Results for sheets that contain selenium: energy above the bulk, mean nearest-neighbour distance and layer spacing

Below are 16 sheets that contain selenium with their energy above the bulk, mean nearest-neighbour distance and layer spacing. All values were calculated with MACE-MPA-0+D3(BJ) using MACE 0.3.16.

| crystal | form | energy above the bulk (J/m²) | mean nearest-neighbour distance (Å) | layer spacing (Å) |
|---|---|---|---|---|
| Mo3SeS5 | 2 layers | 0.590 | 2.42 | 6.190 |
| ZrPtSe2S2 | 2 layers | 0.588 | 2.48 | 5.799 |
| MoSe2 | 4 layers | 0.518 | 2.53 | 6.497 |
| WMoSe2S2 | 2 layers | 0.512 | 2.45 | 6.365 |
| WMoSe4 | 3 layers | 0.507 | 2.53 | 6.606 |
| Sb4Te5Se | 2 layers | 0.478 | 3.00 | 9.885 |
| ZrHf4Se10 | 2 layers | 0.469 | 2.67 | 6.061 |
| BiSbTeSe2 | 2 layers | 0.395 | 2.91 | 9.644 |
| Bi2TeSe2 | 2 layers | 0.390 | 2.95 | 9.775 |
| Sn3Se5S | 4 layers | 0.388 | 2.67 | 6.044 |
| GaTlTeSe | 3 layers | 0.388 | 2.66 | 8.193 |
| InBiSe3 | 2 layers | 0.379 | 2.80 | 9.408 |
| Bi2Se3 | 2 layers | 0.372 | 2.90 | 9.522 |
| As2Se3 | 2 layers | 0.354 | 2.54 | 6.741 |
| Ga5InTe5Se | 2 layers | 0.330 | 2.58 | 7.302 |
| GaInSeS | 4 layers | 0.326 | 2.52 | 8.169 |

Crystals with a larger mean nearest-neighbour distance tend to have a larger layer spacing as well. ZrHf4Se10 and GaInSeS go against the trend. With 2.67 Å against 2.52 Å, ZrHf4Se10 has the larger mean nearest-neighbour distance, yet its layer spacing of 6.061 Å is smaller than the 8.169 Å of GaInSeS. Sn3Se5S and WMoSe4 also go against the trend. Sn3Se5S has the larger mean nearest-neighbour distance (2.67 Å against 2.53 Å), yet its layer spacing is smaller (6.044 Å against 6.606 Å). The mean nearest-neighbour distance ranges from 2.42 Å for Mo3SeS5 up to 3.00 Å for Sb4Te5Se.